Calculated mean nearest-neighbour distance and band gap for crystals that contain tin

Listed below are the mean nearest-neighbour distance and band gap of 14 crystals that contain tin. All values were calculated with N12 using VASP 6.6.1.

| crystal | mean nearest-neighbour distance (Å) | band gap (eV) |
|---|---|---|
| Zr2GeSnO8 (I-4) | 1.91 | 3.77 |
| TiZn2SnO6 (R3) | 1.95 | 2.74 |
| SrSnO3 (I4/mcm) | 2.15 | 1.99 |
| Cu2ZnSnS4 (I-42m) | 2.31 | 0.42 |
| ZnSnP2 (I-42d) | 2.40 | 1.20 |
| ZnSnSbP (Cc) | 2.47 | 0.29 |
| Si4GeSn3 (P3m1) | 2.48 | 0.00 |
| Ni3CuSn2 (P6/mmm) | 2.55 | 0.00 |
| InNi3Sn2 (P6/mmm) | 2.60 | 0.00 |
| Ni3Sn2Sb (P6/mmm) | 2.60 | 0.00 |
| NiCuPdSn (Pmmm) | 2.65 | 0.00 |
| ZnSnSb2 (I-42d) | 2.69 | 0.00 |
| CdSnPbS3 (P3m1) | 2.82 | 0.61 |
| SnSb (Pmna) | 3.03 | 0.00 |

A tendency is seen for the mean nearest-neighbour distance to be smaller in crystals whose band gap is larger. An exception is CdSnPbS3: its band gap is larger than that of Si4GeSn3 (0.61 eV against 0.00 eV), yet its mean nearest-neighbour distance is larger (2.82 Å against 2.48 Å).